# Crystals of space group I4/mmm: calculated density, mean nearest-neighbour distance and density of states near the Fermi level

We calculated the density, mean nearest-neighbour distance and density of states near the Fermi level of 18 crystals of space group I4/mmm with PBE in GPAW 26.7.0, and the table collects the results. The mean atomic mass needs no calculation beyond the formula itself.

```
crystal,density (g/cm³),mean atomic mass (u),mean nearest-neighbour distance (Å),DOS within 0.2 eV of the Fermi level (states/eV per atom)
Ta3NbIr4,18.141,175.6,2.808,0.78
YAg2P2,6.484,73.3,2.634,0.41
Y2InSn5,7.081,110.8,3.314,0.50
W2Ge,15.631,146.8,2.731,0.83
YAu2P2,9.489,109.0,2.627,0.42
CaCu2Si2,4.489,44.7,2.541,0.31
Ti3NbN4,6.126,36.6,2.132,0.45
Al2Cd,4.879,55.5,2.893,0.38
ZrAu2,14.037,161.7,2.939,0.59
La,6.233,138.9,3.658,2.19
NiCu3,8.867,62.3,2.537,0.47
CoNi2Pd,9.675,70.7,2.578,1.32
BaFe2P2,5.686,62.2,2.443,0.54
Ni,8.995,58.7,2.482,1.38
SrCo2Ge2,6.533,70.1,2.527,0.48
V2O5,2.745,26.0,1.795,0.31
Mg2ZnAs2,3.692,52.8,2.497,0.15
TaNi3,11.961,89.3,2.571,0.39
```

Comparing any two crystals, the one with the larger mean nearest-neighbour distance usually has the higher mean atomic mass too. For Al2Cd and TaNi3, the mean nearest-neighbour distance is 2.893 Å and 2.571 Å, and the mean atomic mass is 55.5 u and 89.3 u. Here the crystal with the larger mean nearest-neighbour distance has the lower mean atomic mass, against the tendency. Among these crystals, V2O5 has the smallest mean nearest-neighbour distance, 1.795 Å, while that of La is largest, 3.658 Å. Al2Cd and ZrAu2 have nearly the same mean nearest-neighbour distance, 2.893 Å and 2.939 Å, but clearly different mean atomic masses, 55.5 u and 161.7 u.